The table lists 14 crystals that contain iridium with their density and volume per atom. We calculated these values with MACE-MPA-0, using MACE 0.3.16. The mean atomic mass follows from the composition. It is not an output of the calculations.

\begin{tabular}{lrrrr}
\hline
crystal & structure & mean atomic mass (u) & density (g/cm³) & volume per atom (Å³) \\
\hline
IrMo & WC type & 144 & 16.2 & 14.796 \\
Ba2LaIrO6 & Fm-3m & 70 & 7.2 & 16.248 \\
LiZn2Ir & Heusler & 82 & 9.9 & 13.897 \\
NiIrRu2 & I4/mmm & 113 & 14.0 & 13.419 \\
LiAl2Ir & Heusler & 63 & 7.7 & 13.668 \\
TiAlCoIr & Pmmm & 82 & 10.0 & 13.544 \\
MgIr2O4 & spinel & 68 & 9.6 & 11.742 \\
Co2NiIr & Pmmm & 92 & 12.7 & 12.025 \\
NdAuIrSi3 & P-6m2 & 103 & 9.7 & 17.668 \\
CaZrIr6Si4 & P6/mmm & 116 & 12.0 & 16.089 \\
Ti2Co3Pt2Ir & C2/m & 107 & 13.0 & 13.621 \\
Co4IrSi10 & I4/mmm & 47 & 5.8 & 13.463 \\
Al8Cu3Ir & C222 & 50 & 5.5 & 15.185 \\
Fe2NiIr & P3m1 & 91 & 11.8 & 12.767 \\
\hline
\end{tabular}

We find no clear trend between the density and the volume per atom. Mean atomic mass in u, divided by volume per atom in Å³ and multiplied by 1.6605, gives the density in g/cm³. The 3 crystals that contain silicon have a mean volume per atom of 15.740 Å³. The remaining crystals average 13.719 Å³.